Results for niobium-doped crystals: distance to the site's neighbours, maximum gap near the Fermi level and change in volume per atom

Each of the 17 niobium-doped crystals in the table has its distance to the site's neighbours, maximum gap near the Fermi level and change in volume per atom listed, as calculated with HSE06 in the unnamed code.

| crystal | crystal structure | defect | mean distance to neighbours (Å) | max. gap near the Fermi level (eV) | change in volume (%) |
|---|---|---|---|---|---|
| ZnS | P6_3mc | Nb-doped, cell of 32 atoms | 2.4528 | 1.330 | 1.50 |
| LaVO4 | I4_1/amd | Nb-doped, cell of 36 atoms | 1.8306 | 4.790 | 1.50 |
| Si2N2O | Cmc2_1 | Nb-doped, cell of 40 atoms | 1.9531 | 2.648 | 2.56 |
| GeTe | R3m | Nb-doped, cell of 54 atoms | 2.9443 | 0.748 | -0.62 |
| Cu2ZnSnSe4 | I-42m | Nb-doped, cell of 40 atoms | 2.4808 | 0.757 | -0.34 |
| LaTaO4 | Cmc2_1 | Nb-doped, cell of 24 atoms | 1.9832 | 4.812 | -0.15 |
| YTaO4 | C2/c | Nb-doped, cell of 24 atoms | 1.8854 | 5.439 | 0.00 |
| Al2O3 | R-3c | Nb-doped, cell of 70 atoms | 2.0904 | 4.261 | 2.03 |
| ScV2AgO7 | C2 | Nb-doped, cell of 33 atoms | 1.8391 | 3.602 | 1.62 |
| BaTiS4 | C2/c | Nb-doped, cell of 48 atoms | 2.4875 | 1.270 | 0.43 |
| Y2O3 | C2/m | Nb-doped, cell of 30 atoms | 2.3036 | 3.270 | -1.47 |
| CdGeP2 | I-42d | Nb-doped, cell of 32 atoms | 2.4077 | 0.838 | 1.00 |
| ZnGeAs2 | I-42d | Nb-doped, cell of 40 atoms | 2.5021 | 1.158 | 0.72 |
| SiC | P6_3mc | Nb-doped, cell of 32 atoms | 2.0415 | 2.368 | 2.68 |
| CaTa4O11 | P6_322 | Nb-doped, cell of 32 atoms | 1.9823 | 4.933 | -0.03 |
| InP | wurtzite | Nb-doped, cell of 36 atoms | 2.4870 | 0.982 | -0.29 |
| SiO2 | P3_221 | Nb-doped, cell of 27 atoms | 1.9041 | 3.797 | 7.57 |

For the maximum gap near the Fermi level, the two ends of the table are Nb-doped GeTe at 0.748 eV and Nb-doped YTaO4 at 5.439 eV. Crystals with a larger maximum gap near the Fermi level mostly have a smaller distance to the site's neighbours. The tendency does not hold for Nb-doped LaTaO4 and Nb-doped ScV2AgO7. The maximum gap near the Fermi level of Nb-doped LaTaO4 is larger, at 4.812 eV against 3.602 eV, but its distance to the site's neighbours is larger: 1.9832 Å against 1.8391 Å. Averaged over the 9 crystals that contain oxygen, the maximum gap near the Fermi level is 4.172 eV, against 1.181 eV for the rest.